Crystals that contain zinc: maximum zone-centre phonon frequency without LO shift, Poisson's ratio, elastic constant C13 and Debye temperature

The table lists the maximum zone-centre phonon frequency without LO shift, Poisson's ratio, elastic constant C13 and Debye temperature of 10 crystals that contain zinc, calculated with PBEsol in Quantum ESPRESSO 7.5.

| crystal | structure | max. phonon at Γ, no LO shift (cm⁻¹) | Poisson's ratio | C13 (GPa) | elastic Debye temperature (K) |
|---|---|---|---|---|---|
| ZnHgS2 | P-4m2 | 299.4 | 0.35 | 62.05 | 228.95 |
| TiZnO3 | R-3 | 690.4 | 0.36 | 116.18 | 516.77 |
| NbZn | P4/mmm | 254.7 | 0.31 | 128.85 | 385.08 |
| Zn3BeS4 | P3m1 | 583.5 | 0.30 | 47.96 | 397.08 |
| ZnBeSe2 | P3m1 | 507.2 | 0.28 | 37.31 | 336.08 |
| Mg3ZnSe4 | P4/mmm | 245.1 | 0.23 | 38.28 | 372.15 |
| ZnGeN2 | R-3m | 629.2 | 0.30 | 95.11 | 587.25 |
| ZnHgSe2 | P3m1 | 207.6 | 0.35 | 39.48 | 187.36 |
| KZnSb | P4/nmm | 177.7 | 0.28 | 16.73 | 192.58 |
| MgZn5Te6 | P3m1 | 288.5 | 0.31 | 28.62 | 212.96 |

The highest maximum zone-centre phonon frequency without LO shift belongs to TiZnO3 with 690.4 cm⁻¹, the lowest maximum zone-centre phonon frequency without LO shift to KZnSb with 177.7 cm⁻¹. In general, the maximum zone-centre phonon frequency without LO shift increases with the Debye temperature, though not in every case. The trend does not always hold. NbZn has a higher Debye temperature than ZnHgS2 (385.08 K against 228.95 K), yet its maximum zone-centre phonon frequency without LO shift is lower: 254.7 cm⁻¹ compared with 299.4 cm⁻¹.